**Calculated work function and density of states near the Fermi level of films with (001) faces**

I calculated the work function and density of states near the Fermi level of 13 films with (001) faces with WC, using GPAW, and the values are collected below. The geometries used here had been relaxed with r2SCAN in advance.

```
crystal       crystal structure    film  work function (eV)  DOS within 0.2 eV of the Fermi level (states/eV per atom)
Mo(001)                     bcc   9.4 Å                 3.9                                                        1.0
MnAl12(001)                Im-3  11.1 Å                 4.0                                                        0.4
Ti2AlCu(001)             P2_1/m  22.5 Å                 4.2                                                        1.1
ZrSi(001)                  Pnma   7.9 Å                 3.9                                                        0.9
ZrC(001)              rock salt  14.0 Å                 4.1                                                        0.2
PdF2(001)                rutile   8.7 Å                 5.4                                                        0.8
TaAg(001)                P4/nmm   6.0 Å                 4.8                                                        2.1
GeC(001)              rock salt  19.5 Å                 4.5                                                        0.4
AlMoB(001)                 Cmcm   4.6 Å                 4.4                                                        0.7
YAs(001)              rock salt  11.5 Å                 4.0                                                        0.1
TiIrSi2(001)             P2_1/m  18.1 Å                 4.9                                                        0.5
VC(001)               rock salt  16.5 Å                 4.3                                                        0.6
TiCu2(001)                 Cmcm  10.9 Å                 4.5                                                        0.7
```

Across these crystals, the density of states near the Fermi level shows no clear dependence on the work function. TaAg(001) has the highest density of states near the Fermi level in the table (2.1 states/eV per atom), and YAs(001) has the lowest density of states near the Fermi level (0.1 states/eV per atom).